**Density of states near the Fermi level and lattice parameter b computed for a set of crystals of space group P2/m**

Below are calculated density of states near the Fermi level and lattice parameter b for 9 crystals of space group P2/m. The method throughout is PBE+D3(BJ), and the code is VASP.

| crystal | DOS within 0.2 eV of the Fermi level (states/eV per atom) | b (Å) |
|---|---|---|
| ScNbS4 | 0.133 | 3.487 |
| TiSnS4 | 0.162 | 3.522 |
| YNbSe4 | 0.185 | 3.697 |
| TiSnSe4 | 0.295 | 3.641 |
| TaGaSe4 | 0.301 | 3.531 |
| NbGaSe4 | 0.343 | 3.501 |
| ZrSnTe4 | 0.468 | 3.919 |
| TiSnTe4 | 0.523 | 3.828 |
| ZrTaTe4 | 0.536 | 3.751 |

There is a rough trend in the table: a larger lattice parameter b mostly comes with a higher density of states near the Fermi level. An exception to watch for is YNbSe4. Its lattice parameter b of 3.697 Å is above the 3.501 Å of NbGaSe4, and still its density of states near the Fermi level (0.185 states/eV per atom) is lower than that of NbGaSe4 (0.343 states/eV per atom). ZrSnTe4 and ZrTaTe4 are another exception: ZrSnTe4 has the larger lattice parameter b (3.919 Å against 3.751 Å), yet its density of states near the Fermi level is lower (0.468 states/eV per atom against 0.536 states/eV per atom).